# Calculated lattice parameter a, Poisson's ratio and longitudinal speed of sound for a set of crystals with the rock-salt structure

The following table presents the lattice parameter a, Poisson's ratio and longitudinal speed of sound of 9 crystals with the rock-salt structure, as calculated with PET-MAD-S 1.6 using UPET.

```
crystal   a (Å)  Poisson's ratio  longitudinal speed of sound (km/s)
ScC      4.6828           0.2946                                8.39
ZrN      4.5996           0.2393                                7.33
YS       5.5336           0.3054                                5.60
LiCl     5.1201           0.2319                                5.60
GeS      5.4187           0.2352                                4.90
SnS      5.8279           0.2859                                4.30
GaSe     5.4607           0.3179                                4.05
SnSb     6.1230           0.2600                                3.81
PbS      5.9831           0.2910                                3.55
```

In general, the longitudinal speed of sound tends to be lower where the lattice parameter a is larger. A counterexample is provided by YS and GeS. With a lattice parameter a of 5.5336 Å, YS exceeds the 5.4187 Å of GeS in this respect, yet its longitudinal speed of sound is higher: 5.60 km/s, as opposed to 4.90 km/s for GeS. The highest longitudinal speed of sound in the table belongs to ScC, with 8.39 km/s. The lowest longitudinal speed of sound is that of PbS, with 3.55 km/s.